# Maximum zone-centre phonon frequency without LO shift, minimum optical phonon frequency and volume per atom of crystals that contain tin

Calculated values of the maximum zone-centre phonon frequency without LO shift, minimum optical phonon frequency and volume per atom follow for 8 crystals that contain tin. The method is WC, and the program is SIESTA.

| crystal | structure | max. phonon at Γ, no LO shift (cm⁻¹) | min. optical phonon at Γ (cm⁻¹) | volume per atom (Å³) |
|---|---|---|---|---|
| Ca2ZrSnO6 | P4/mmm | 829.7 | -158.40 | 13.521 |
| SnO2 | P4_2/mnm | 729.0 | 66.98 | 12.443 |
| SnSO | P4/nmm | 585.8 | -52.18 | 15.813 |
| RhSn | NiAs type | 203.8 | 142.82 | 19.249 |
| CuSn4 | Ccce | 168.2 | 40.03 | 23.851 |
| SnPb3O | Pm-3m | 162.9 | 34.42 | 25.444 |
| InSn | NiAs type | 124.0 | 75.69 | 28.706 |
| In3Sn | C2/m | 112.5 | 20.13 | 26.357 |

A higher maximum zone-centre phonon frequency without LO shift generally goes with a smaller volume per atom. Ca2ZrSnO6 and SnO2 run against this tendency. Ca2ZrSnO6 has the higher maximum zone-centre phonon frequency without LO shift, 829.7 cm⁻¹ against 729.0 cm⁻¹, but its volume per atom, 13.521 Å³, is larger than the 12.443 Å³ of SnO2. The largest volume per atom belongs to InSn (28.706 Å³), the smallest volume per atom to SnO2 (12.443 Å³). Of the crystals in the table, 4 contain oxygen. Their mean volume per atom is 16.805 Å³, against 24.541 Å³ for the remaining ones.

The table reports imaginary frequencies as negative values. A structure with at least one of them is not stable in the form shown.